Ionisation energy, electron affinity and band gap of films with (11-20) faces

Each row holds one of 10 films with (11-20) faces, together with its ionisation energy, electron affinity and band gap. The values come from r2SCAN calculations run in the unnamed plane-wave code. Before these calculations, the crystal structures had been relaxed with PBE.

```
crystal	crystal structure	film	ionisation energy (eV)	electron affinity (eV)	band gap (eV)
Cs4PBr(11-20)	R-3m	15.6 Å	1.78	1.59	0.2
ZrCdSeC(11-20)	P3m1	6.0 Å	3.56	2.28	1.3
Y2Ni2BiSb(11-20)	R3m	9.1 Å	3.58	3.40	0.2
Ge2Sn(11-20)	P-3m1	6.4 Å, H-capped	4.79	3.69	1.1
AlBAs2(11-20)	R3m	9.3 Å	5.15	4.47	0.7
In2AsP(11-20)	R3m	10.7 Å	5.25	4.14	1.1
In5As4N(11-20)	R3m	4.2 Å	5.50	3.79	1.7
CdHgTeSe(11-20)	P3m1	9.1 Å	5.63	4.20	1.4
GaIn4P5(11-20)	R3m	4.2 Å	5.69	3.56	2.1
MgZnCdO3(11-20)	P3m1	7.8 Å	5.99	4.63	1.4
```

As a tendency, ionisation energy and electron affinity rise together. Entries with a higher ionisation energy generally show a larger electron affinity. For GaIn4P5(11-20) and AlBAs2(11-20) the tendency is reversed: ionisation energy 5.69 eV against 5.15 eV, electron affinity 3.56 eV against 4.47 eV, so GaIn4P5(11-20) has the higher ionisation energy but the smaller electron affinity. At the top end of the electron affinity range stands MgZnCdO3(11-20) with 4.63 eV. The bottom end is Cs4PBr(11-20) with 1.59 eV.